### Point defects in crystals that contain gallium: calculated defect formation energy, maximum gap near the Fermi level and maximum atomic spin moment

The following table summarizes the defect formation energy, maximum gap near the Fermi level and maximum atomic spin moment of 6 point defects in crystals that contain gallium, as calculated with VASP 6.6.1 at the PBE+D3(BJ) level.

| crystal | crystal structure | defect | defect formation energy (eV) | max. gap near the Fermi level (eV) | max. spin moment of an atom (μB) |
|---|---|---|---|---|---|
| GaBPN | P-6m2 | P vacancy, cell of 35 atoms | 6.4 | 0.24 | 0.09 |
| GaS | P6_3/mmc | Ga vacancy, cell of 31 atoms | 3.5 | 0.85 | 0.10 |
| GaInS2 | P-6m2 | Ga vacancy, cell of 31 atoms | 3.1 | 0.52 | 0.07 |
| Ga2SeS | P-6m2 | Se-on-Ga antisite (next to 1 Ga and 3 S), cell of 32 atoms | 2.6 | 0.84 | 0.29 |
| Ga3InSe2S2 | P3m1 | S-on-In antisite, cell of 32 atoms | 2.2 | 0.58 | 0.33 |
| GaSe | R3m | Ga-on-Se antisite (site 1 of 2), cell of 28 atoms | 1.9 | 0.76 | 0.15 |

In most cases, the maximum atomic spin moment is smaller where the defect formation energy is higher. Contrary to this tendency, the P vacancy in GaBPN has a higher defect formation energy than the Ga vacancy in GaInS2 (6.4 eV against 3.1 eV), while its maximum atomic spin moment is larger (0.09 μB against 0.07 μB).

The defects are considered in the neutral state, with energies given for exchange of atoms with the pure elements.